Below are 21 crystals of four elements with their effective electron mass and mean nearest-neighbour distance. I computed every value in the unnamed code at the PBE level.

| crystal | structure | electron mass (mₑ) | mean nearest-neighbour distance (Å) |
|---|---|---|---|
| LuGaIn2O6 | R3 | 0.23 | 2.08 |
| ScAlBi2O6 | R3 | 1.08 | 2.05 |
| Zn4SiGe3N8 | P1 | 0.21 | 1.87 |
| LiInSnO4 | Pmc2_1 | 0.27 | 2.02 |
| NaScZr2O6 | Amm2 | 0.59 | 2.04 |
| Si3SnSe7S | P1 | 1.39 | 2.29 |
| HfSi2SnO8 | Imm2 | 0.33 | 1.82 |
| AlGaIn2N4 | Cm | 0.10 | 1.98 |
| Sc3GaIn2N6 | R3 | 0.20 | 2.06 |
| Cs2YAgF6 | Fm-3m | 0.56 | 2.44 |
| AlGa2InO6 | R3 | 0.24 | 1.95 |
| Al2P3H3O9 | P6_3/m | 0.93 | 1.53 |
| SiGeSnN4 | Cm | 0.18 | 1.95 |
| Zn4Cd2Te3S3 | Cm | 0.10 | 2.49 |
| Cd3Sn3Se5S | P3m1 | 0.74 | 2.73 |
| KTi2BiO6 | Fm-3m | 0.29 | 2.12 |
| CsGaBrF2 | Imm2 | 0.91 | 2.32 |
| SiGe3N4O2 | P1 | 0.38 | 1.75 |
| Zr2HfSnO8 | Pmm2 | 0.46 | 2.06 |
| MgZnCdTe3 | P3m1 | 0.10 | 2.76 |
| Sc3Ga2InN6 | R3 | 0.20 | 2.03 |

The mean nearest-neighbour distance hardly differs between ScAlBi2O6 and LiInSnO4, at 2.05 Å and 2.02 Å, yet the effective electron mass is 1.08 mₑ for ScAlBi2O6 and 0.27 mₑ for LiInSnO4. Knowing the mean nearest-neighbour distance of a crystal in this table tells little about its effective electron mass. For the 3 crystals that contain zinc, the effective electron mass averages 0.14 mₑ, against 0.50 mₑ for the remaining ones.